Crystals of space group Immm: density and volume per atom

For 10 crystals of space group Immm, the table gives the density and volume per atom that MACE 0.3.16 yields at the MACE-MPA-0 level. The column for mean atomic mass follows directly from each formula and involves no calculation of the crystal.

<table>
<tr><th>crystal</th><th>density (g/cm³)</th><th>volume per atom (Å³)</th><th>mean atomic mass (u)</th></tr>
<tr><td>Ga3RuC4</td><td>6.78</td><td>10.963</td><td>44.8</td></tr>
<tr><td>Ta2WC3</td><td>14.66</td><td>10.985</td><td>97.0</td></tr>
<tr><td>ZrHf3S8</td><td>5.40</td><td>22.623</td><td>73.6</td></tr>
<tr><td>TiSi2</td><td>4.17</td><td>13.803</td><td>34.7</td></tr>
<tr><td>Co2Ni2Cu</td><td>8.91</td><td>11.142</td><td>59.8</td></tr>
<tr><td>Ca2Zn3O5</td><td>4.82</td><td>12.281</td><td>35.6</td></tr>
<tr><td>SrS2</td><td>3.07</td><td>27.320</td><td>50.6</td></tr>
<tr><td>Zn4CoO5</td><td>6.53</td><td>10.187</td><td>40.0</td></tr>
<tr><td>ZrTi3O8</td><td>4.43</td><td>11.327</td><td>30.2</td></tr>
<tr><td>Sr2Hf2SiCl5</td><td>5.01</td><td>24.449</td><td>73.8</td></tr>
</table>

The density reaches its maximum for Ta2WC3 (14.66 g/cm³) and its minimum for SrS2 (3.07 g/cm³). Where the density is higher, the volume per atom is usually smaller.

An exception is ZrHf3S8, whose density of 5.40 g/cm³ is higher than that of ZrTi3O8 (4.43 g/cm³), while its volume per atom, 22.623 Å³, is larger than that of ZrTi3O8, 11.327 Å³. With a mean atomic mass of 73.6 u against 30.2 u, the atoms of ZrHf3S8 are heavier than those of ZrTi3O8. This outweighs the larger volume per atom of ZrHf3S8 and makes it the denser crystal.